Below are 16 point defects in crystals that contain oxygen. Their distance to the site's neighbours and change in volume per atom come from SevenNet-0+D3(BJ) calculations carried out in SevenNet.

| crystal | crystal structure | defect | mean distance to neighbours (Å) | change in volume (%) |
|---|---|---|---|---|
| NaYC2O6 | C2 | B-doped, cell of 30 atoms | 1.3786 | 0.925 |
| Ga3PO7 | R3m | F-doped, cell of 33 atoms | 1.6505 | 1.985 |
| CdSb2O6 | P-31m | As-doped, cell of 27 atoms | 1.8762 | -2.123 |
| TiGeO4 | Cmmm | 6.25% N | 1.9065 | 1.335 |
| Al2O3 | R-3c | N-doped, cell of 40 atoms | 1.9096 | 0.435 |
| MgZn5O6 | P3m1 | Li-doped, cell of 36 atoms | 1.9754 | -0.982 |
| LuTa2InO8 | P2 | Hf-doped, cell of 48 atoms | 2.1064 | -0.536 |
| Sc2AlInO6 | R3 | Sn-doped, cell of 40 atoms | 2.1358 | -0.091 |
| Ga3InCu4O8 | P-3m1 | 4.17% Cl | 2.2227 | 0.757 |
| AlBiO3 | R3c | Cd-doped, cell of 40 atoms | 2.2258 | 3.643 |
| MgZnO2 | P-4m2 | Au-doped, +2% biaxial strain in the (001) plane, cell of 32 atoms | 2.2497 | 1.742 |
| ZrO2 | P4_2/mnm | 12.5% F | 2.3064 | 1.748 |
| HfTiPb2O6 | Pmm2 | La-doped, cell of 40 atoms | 2.3789 | 7.239 |
| HfSiO4 | I4_1/amd | Br-doped, cell of 36 atoms | 2.4509 | 3.876 |
| MgTiO3 | R-3 | 8.33% P | 2.5263 | 8.077 |
| HfNb3O6 | R-3 | Se-doped, cell of 40 atoms | 2.5543 | 2.242 |

The distance to the site's neighbours ranges from 1.3786 Å for B-doped NaYC2O6 to 2.5543 Å for Se-doped HfNb3O6. A larger distance to the site's neighbours tends to go with a larger change in volume per atom in this table.

The tendency does not hold for Sn-doped Sc2AlInO6 and F-doped Ga3PO7. Although Sn-doped Sc2AlInO6 has the larger distance to the site's neighbours, 2.1358 Å compared with 1.6505 Å, its change in volume per atom of -0.091 % is smaller than the 1.985 % of F-doped Ga3PO7. A mean distance to the site's neighbours of 2.4614 Å holds for the 3 crystals that contain hafnium, against 2.0361 Å for the rest. With distances to the site's neighbours of 2.5263 Å and 2.5543 Å, MgTiO3 with 8.33% P and Se-doped HfNb3O6 are almost equal in this respect. Their changes in volume per atom, 8.077 % and 2.242 %, are not.